Below are the density of states near the Fermi level and work function of 14 films that contain germanium. None of these values is measured: each was calculated with LDA, using VASP. The crystal structures had been relaxed with r2SCAN before these calculations were carried out.

| crystal | crystal structure | film | DOS within 0.2 eV of the Fermi level (states/eV per atom) | work function (eV) |
|---|---|---|---|---|
| CoNiSiGe(010) | Pmc2_1 | 17.5 Å | 0.35 | 4.6 |
| Pd2SiGe(010) | Pmc2_1 | 18.5 Å | 0.38 | 4.7 |
| NiPdSiGe(001) | P2_1 | 16.7 Å | 0.41 | 4.8 |
| Li2CdGe(110) | Heusler | 6.7 Å | 0.43 | 4.1 |
| LaRhGe3(100) | I4mm | 8.8 Å | 0.49 | 4.3 |
| ZrTiSi2Ge2(100) | C2 | 8.7 Å | 0.50 | 4.3 |
| TiGe2(010) | Fddd | 6.4 Å | 0.52 | 4.8 |
| VWGe4(110) | C2/m | 6.1 Å | 0.56 | 4.9 |
| TiTa2Si3Ge3(001) | C2 | 13.3 Å | 0.61 | 4.5 |
| MoSiGe(010) | Fdd2 | 8.8 Å | 0.62 | 4.6 |
| NiPdGe2(100) | Pmn2_1 | 3.5 Å | 0.65 | 5.0 |
| TiNiSiGe(100) | Pmn2_1 | 3.8 Å | 0.67 | 4.8 |
| CaNiGe(100) | P4/nmm | 8.3 Å | 0.71 | 3.5 |
| Ti2SiGe(100) | C2/m | 8.7 Å | 0.74 | 4.0 |

Ti2SiGe(100) has the highest density of states near the Fermi level in the table, at 0.74 states/eV per atom, whereas the lowest density of states near the Fermi level belongs to CoNiSiGe(010), at 0.35 states/eV per atom. In this table there is no clear relation between the work function and the density of states near the Fermi level.